## Mean nearest-neighbour distance and surface energy for a set of films that contain carbon

For this exercise we took 12 films that contain carbon and calculated their mean nearest-neighbour distance and surface energy with PET-OMAD-S, using UPET 0.3.1. The results are in the table.

\begin{tabular}{lrrrr}
\hline
crystal & crystal structure & film & mean nearest-neighbour distance (Å) & surface energy (J/m²) \\
\hline
LiC(100) & Immm & 10.9 Å & 1.7087 & 0.6 \\
CsCSN(100) & Pnma & 8.2 Å & 1.7781 & 0.1 \\
ZrSiC2(11-20) & R3m & 6.6 Å & 1.9219 & 1.4 \\
Si4Ge2SnC3(11-20) & P3m1 & 3.5 Å & 1.9290 & 0.7 \\
Si3GeC2(100) & I-4m2 & 6.5 Å & 1.9358 & 1.4 \\
Si3C(11-20) & P3m1 & 6.8 Å & 1.9758 & 0.9 \\
HfTi2CN2(010) & Imm2 & 4.3 Å & 2.0541 & 1.7 \\
TiTaC(110) & Imma & 6.5 Å & 2.0910 & 2.3 \\
NbC(001) & rock salt & 4.4 Å & 2.0993 & 1.6 \\
Ta2Nb4C3(110) & C2/m & 5.9 Å & 2.1093 & 3.0 \\
Ta2NbC3(10-10) & P-3m1 & 10.8 Å & 2.1135 & 3.6 \\
Zr3CN2(10-10) & P-3m1 & 8.5 Å & 2.1470 & 3.0 \\
\hline
\end{tabular}

Looking down the mean nearest-neighbour distance column, we found the largest value for Zr3CN2(10-10) (2.1470 Å) and the smallest for LiC(100) (1.7087 Å). Next we compared the surface energy with the mean nearest-neighbour distance. Crystals with a higher surface energy mostly had a larger mean nearest-neighbour distance as well, though not in every case. The trend did not hold for every pair. ZrSiC2(11-20) had the higher surface energy (1.4 J/m² against 0.9 J/m²), yet its mean nearest-neighbour distance (1.9219 Å) was smaller than that of Si3C(11-20) (1.9758 Å).